### How crystals of space group I4/mmm differ in density of states near the Fermi level and maximum atomic spin moment

Calculations with PBEsol in CP2K 2026.2 give the density of states near the Fermi level and maximum atomic spin moment of 8 crystals of space group I4/mmm, collected in the table below. Of all the numbers in the table, only the mean atomic mass is fixed by the formula instead of calculated.

```
crystal       DOS within 0.2 eV of the Fermi level (states/eV per atom)  max. spin moment of an atom (μB)  mean atomic mass (u)
Co                                                                  1.3                               1.8                    59
BaCo2As2                                                            0.8                               0.4                    81
BaCrSb2                                                             0.8                               4.0                   108
Mn3Ga                                                               0.8                               3.2                    59
Fe2Ni                                                               0.8                               2.4                    57
BaMn2P2                                                             0.6                               2.8                    62
Sr2Fe2Se2OF2                                                        0.3                               3.5                    55
BaMn2Bi2                                                            0.1                               4.2                   133
```

As a rule, the maximum atomic spin moment falls as the density of states near the Fermi level rises in this table. Not every pair fits. With a density of states near the Fermi level of 0.8 states/eV per atom, BaCrSb2 is ahead of BaMn2P2 at 0.6 states/eV per atom, but its maximum atomic spin moment of 4.0 μB is larger than the 2.8 μB of BaMn2P2. BaMn2Bi2 tops the list for maximum atomic spin moment with 4.2 μB, while BaCo2As2 comes last with 0.4 μB.